### Results for point defects in crystals that contain selenium: gap between filled and empty levels and maximum atomic spin moment

The following table gives calculated values of the gap between filled and empty levels and maximum atomic spin moment for 6 point defects in crystals that contain selenium. All calculations were carried out with PBEsol in VASP 6.6.1.

<table>
<tr><th>crystal</th><th>crystal structure</th><th>defect</th><th>gap between filled and empty levels (eV)</th><th>max. spin moment of an atom (μB)</th></tr>
<tr><td>MnSe</td><td>rock salt</td><td>Ga-doped, cell of 28 atoms</td><td>0.07</td><td>4.081</td></tr>
<tr><td>BaSc2Se4O12</td><td>P-1</td><td>Fe-doped, cell of 38 atoms</td><td>0.91</td><td>2.891</td></tr>
<tr><td>VSeO4</td><td>P2_1/c</td><td>3.12% Cl</td><td>0.00</td><td>1.105</td></tr>
<tr><td>Cs2NbCuSe4</td><td>Fddd</td><td>25% Zn</td><td>0.04</td><td>0.339</td></tr>
<tr><td>In2Se3</td><td>P6_1</td><td>Se-on-In antisite (4-fold site), cell of 30 atoms</td><td>0.26</td><td>0.255</td></tr>
<tr><td>K3SbSe4</td><td>R3c</td><td>Cl-doped, cell of 32 atoms</td><td>0.06</td><td>0.139</td></tr>
</table>

In this table, knowing the gap between filled and empty levels of a crystal said little about its maximum atomic spin moment. The gap between filled and empty levels ranged from 0.00 eV for VSeO4 with 3.12% Cl to 0.91 eV for Fe-doped BaSc2Se4O12.